The table below lists the mean nearest-neighbour distance, Young's modulus and longitudinal speed of sound of 18 crystals of space group P3m1 that contain cobalt, all calculated with PET-OMat-S in UPET 0.3.1.

| crystal | mean nearest-neighbour distance (Å) | Young's modulus (GPa) | longitudinal speed of sound (km/s) |
|---|---|---|---|
| CoCuAuSn | 2.533 | 57 | 3.47 |
| CdCo3O4 | 2.006 | 65 | 5.14 |
| Co2IN | 2.006 | 67 | 3.74 |
| Co6Pt2SiGe3 | 2.391 | 83 | 4.26 |
| CoCuSnBi | 2.588 | 92 | 3.62 |
| CoNi3Cu8Ag4 | 2.554 | 127 | 4.61 |
| Ta2CoCuSn2 | 2.621 | 136 | 4.13 |
| TiAl3Co | 2.538 | 136 | 6.76 |
| Co2CuAg | 2.502 | 141 | 4.78 |
| CoNi2W2Si4 | 2.362 | 141 | 5.36 |
| AlCo2Cu | 2.487 | 167 | 5.66 |
| FeCo3Pt2 | 2.526 | 176 | 4.60 |
| Mn2Co5Pt3 | 2.497 | 180 | 4.54 |
| Co2NiSiGe | 2.351 | 181 | 6.07 |
| FeCo3Ni2 | 2.472 | 209 | 5.35 |
| Co2NiRh | 2.486 | 252 | 5.76 |
| Co2NiRu | 2.486 | 257 | 5.87 |
| ZrCo6Si4Ge2 | 2.385 | 286 | 6.88 |

The Young's modulus generally follows the longitudinal speed of sound. Crystals with a higher longitudinal speed of sound mostly show a higher Young's modulus, even if not all of them do. Not every crystal fits. TiAl3Co has a longitudinal speed of sound of 6.76 km/s and FeCo3Ni2 one of 5.35 km/s, so the longitudinal speed of sound of TiAl3Co is higher. Yet the Young's modulus of TiAl3Co is lower: 136 GPa against 209 GPa. Among the 3 crystals that contain tin, the mean Young's modulus is 95 GPa. The remaining crystals average 165 GPa. Of all the crystals here, ZrCo6Si4Ge2 has the highest Young's modulus (286 GPa) and CoCuAuSn the lowest (57 GPa).